## Elastic constant C33, elastic constant C12, longitudinal speed of sound and maximum zone-centre phonon frequency without LO shift of crystals of four elements

For 12 crystals of four elements we calculated the elastic constant C33, elastic constant C12, longitudinal speed of sound and maximum zone-centre phonon frequency without LO shift with PET-OMat-S, using UPET 0.3.1. The results are collected in the table below.

```
crystal              C33 (GPa)  C12 (GPa)  longitudinal speed of sound (km/s)  max. phonon at Γ, no LO shift (cm⁻¹)
Nb2Cr2CN (P4mm)         458.45     210.89                               7.578                                602.08
Zr2TiTaN4 (P4/mmm)      535.11     135.25                               7.117                                526.95
LiZrSiP (P4/nmm)        125.30      48.48                               6.933                                497.59
HfTiCrN3 (I4mm)         458.54     163.23                               6.891                                630.60
SrGaNO2 (P4/mmm)        240.27      79.44                               5.631                                678.81
AlGaBAs3 (P3m1)         175.22      42.14                               5.494                                611.03
Mg2Zn5CdS8 (R3m)        116.18      45.31                               5.194                                382.73
NaYNi4Si2 (P-6m2)        70.07      67.18                               4.642                                380.58
CuGeTeSe (P4/mmm)       112.18      76.98                               3.913                                129.35
Mn5HgTe4Se2 (P3m1)       53.11      28.62                               3.093                                213.21
CuAuBiSb (P3m1)         117.13      68.99                               3.006                                178.11
Hg3SnTe2S2 (P4/mmm)      47.47      38.13                               2.901                                149.79
```

Of the crystals listed, Nb2Cr2CN has the highest longitudinal speed of sound (7.578 km/s) and Hg3SnTe2S2 has the lowest longitudinal speed of sound (2.901 km/s). Sorting by elastic constant C33 and by longitudinal speed of sound gives broadly similar orders, since crystals with a higher elastic constant C33 tend to have a higher longitudinal speed of sound. A counterexample: CuAuBiSb (elastic constant C33 117.13 GPa, longitudinal speed of sound 3.006 km/s) and NaYNi4Si2 (elastic constant C33 70.07 GPa, longitudinal speed of sound 4.642 km/s). The elastic constant C33 of CuAuBiSb is higher, yet its longitudinal speed of sound is lower. The 3 crystals that contain tellurium have a mean longitudinal speed of sound of 3.302 km/s. The others average 5.832 km/s. With almost equal elastic constant C33, 116.18 GPa for Mg2Zn5CdS8 and 117.13 GPa for CuAuBiSb, the two crystals still differ clearly in longitudinal speed of sound, at 5.194 km/s and 3.006 km/s.

The calculations cover structures regardless of whether they can be made. Some of these crystals exist only on paper.